Table of Poisson's ratio and shear modulus: crystals that contain sulfur

Below are the Poisson's ratio and shear modulus of 12 crystals that contain sulfur, as calculated using Stillinger-Weber in LAMMPS. The mean atomic mass is not a calculated result: it follows directly from the chemical formula. Calculations of this kind do not show whether all of these crystals can be made, and some exist only on paper.

| crystal | structure | Poisson's ratio | mean atomic mass (u) | shear modulus (GPa) |
|---|---|---|---|---|
| Cd12Te2SeS9 | P31m | 0.2460 | 82.15 | 35.08 |
| ZnCd4S5 | Cm | 0.2543 | 67.53 | 37.01 |
| Cd2TeS | Pmn2_1 | 0.2683 | 96.12 | 27.40 |
| ZnCd4HgSe5S | P1 | 0.2731 | 95.21 | 30.33 |
| Cd2HgSeS2 | Cm | 0.2736 | 94.75 | 31.97 |
| CdHgS2 | P3m1 | 0.2857 | 94.28 | 32.37 |
| Cd10Te8SeS | Pm | 0.2910 | 112.80 | 21.97 |
| Zn5CdSe4S2 | R3 | 0.3064 | 68.28 | 34.26 |
| Zn3CdTe2SeS | Amm2 | 0.3068 | 84.35 | 29.90 |
| ZnCdHg2S4 | Amm2 | 0.3205 | 88.40 | 27.25 |
| Hg4SeS3 | Cm | 0.3410 | 122.19 | 22.70 |
| Zn2Hg6Te6SeS | R3m | 0.3467 | 138.18 | 16.52 |

Zn2Hg6Te6SeS shows the highest Poisson's ratio in the table, at 0.3467, whilst Cd12Te2SeS9 shows the lowest, at 0.2460. The data suggest that the shear modulus is generally lower for crystals with a higher Poisson's ratio. Compare Zn5CdSe4S2 with Cd2TeS: Poisson's ratio 0.3064 against 0.2683, shear modulus 34.26 GPa against 27.40 GPa. Here the higher Poisson's ratio comes with a higher shear modulus, contrary to the tendency. For the 6 entries that contain mercury, the mean Poisson's ratio is 0.3068. The remaining entries have a mean of 0.2788.